### Band gaps for crystals that contain lanthanum

For 7 crystals that contain lanthanum, the band gaps were calculated in Quantum ESPRESSO with PBE. The results are tabulated here. All structures had been relaxed with r2SCAN prior to the calculations. Mean atomic mass is taken from the formula, not from the calculations.

\begin{tabular}{lrrr}
\hline
crystal & structure & band gap (eV) & mean atomic mass (u) \\
\hline
La2In & P6\_3/mmc & 0.00 & 130.88 \\
LaCuSe2 & R-3m & 1.92 & 90.10 \\
LaSi & Pnma & 0.00 & 83.50 \\
LaCuS2 & R-3m & 2.18 & 66.64 \\
KLaSn2O6 & Fm-3m & 1.55 & 51.14 \\
LaHO2 & P2\_1/m & 3.96 & 42.98 \\
LaY5Al2O12 & Cm & 4.45 & 41.47 \\
\hline
\end{tabular}

Mean band gap: 3.32 eV for the 3 crystals that contain oxygen, 1.02 eV for the rest. Where the mean atomic mass is higher, the band gap is usually smaller. LaCuSe2 runs against this: its mean atomic mass is higher than that of LaSi (90.10 u against 83.50 u), yet its band gap is larger (1.92 eV against 0.00 eV).